**Calculated maximum gap near the Fermi level and distance to the site's neighbours for point defects in crystals that contain gallium**

Using the unnamed code and r2SCAN, we determined the maximum gap near the Fermi level and distance to the site's neighbours of 8 point defects in crystals that contain gallium. The table summarizes these results.

```
crystal,crystal structure,defect,max. gap near the Fermi level (eV),mean distance to neighbours (Å)
GaInHgTe4,I-4,"Si-doped, cell of 35 atoms",1.0,2.58
AlGa4InP6,R3,"Si-doped, cell of 24 atoms",1.6,2.27
AlGa2In3P6,Cm,"C-doped, cell of 36 atoms",1.4,2.16
AlGa2Sb3,C222_1,6.25% Mg,0.9,2.76
GaIn3As2P2,R3m,"Si-doped, cell of 32 atoms",0.6,2.48
Sr6GaN5,P6_3/mcm,"O-doped, cell of 24 atoms",0.7,1.94
GaInO3,P6_3/mmc,25% Pb,0.7,2.31
GaP,wurtzite,"Ti-doped, cell of 36 atoms",0.8,2.42
```

The distance to the site's neighbours and the maximum gap near the Fermi level did not follow each other in any evident way. The largest distance to the site's neighbours in the table was found for AlGa2Sb3 with 6.25% Mg, at 2.76 Å, and the smallest for O-doped Sr6GaN5, at 1.94 Å.